The values in this table are Poisson's ratio and Young's modulus for 9 crystals of space group P4/mmm that contain phosphorus, calculated in Quantum ESPRESSO at the PBEsol level. The mean atomic mass column comes from the chemical formula alone, not from the calculations.

```
crystal	Poisson's ratio	Young's modulus (GPa)	mean atomic mass (u)
TiNbPC	0.24	328.20	46
Sc2AsP	0.24	153.06	49
Y2PS	0.23	161.49	60
LaScP2	0.24	127.08	61
Y2AsP	0.22	144.10	71
Y2SbP	0.24	117.27	83
La2PTe	0.27	97.54	109
AlPt5P	0.35	228.02	148
InPt5P	0.37	185.43	160
```

InPt5P has the highest Poisson's ratio, at 0.37, while Y2AsP has the lowest, at 0.22. If you compare mean atomic masses and Poisson's ratios, the crystals with the higher mean atomic masses mostly also have the higher Poisson's ratios. The trend does not hold everywhere. Y2AsP has a higher mean atomic mass than TiNbPC (71 u vs. 46 u), and still its Poisson's ratio (0.22) is lower than that of TiNbPC (0.24). The mean Poisson's ratio is 0.23 for the 3 crystals that contain yttrium and 0.28 for all the others.